## Computed formation energy and electron–phonon coupling constant of crystals that contain hafnium

The table lists the formation energy and electron–phonon coupling constant of 11 crystals that contain hafnium, calculated with PBEsol in ABINIT 10.8.3.

| crystal | structure | formation energy (eV/atom) | electron–phonon coupling λ |
|---|---|---|---|
| HfWSi | P3m1 | 0.017 | 0.723 |
| HfTaC2 | P4/mmm | −0.876 | 0.526 |
| HfTaN2 | P-6m2 | −1.593 | 0.434 |
| Hf4O | Pm-3m | −1.112 | 0.393 |
| ZrHfN2 | P-6m2 | −1.923 | 0.352 |
| HfMo2 | cubic Laves | −0.161 | 0.280 |
| Hf2Si | I4/mcm | −0.796 | 0.233 |
| HfTiC2 | P4/mmm | −0.915 | 0.223 |
| HfW2 | cubic Laves | −0.159 | 0.212 |
| HfH2 | I4/mmm | −0.583 | 0.194 |
| HfC | rock salt | −1.024 | 0.174 |

Across these crystals, the electron–phonon coupling constant does not follow the formation energy in any clear way. The largest electron–phonon coupling constant in the set belongs to HfWSi, at 0.723, while HfC has the smallest electron–phonon coupling constant, at 0.174.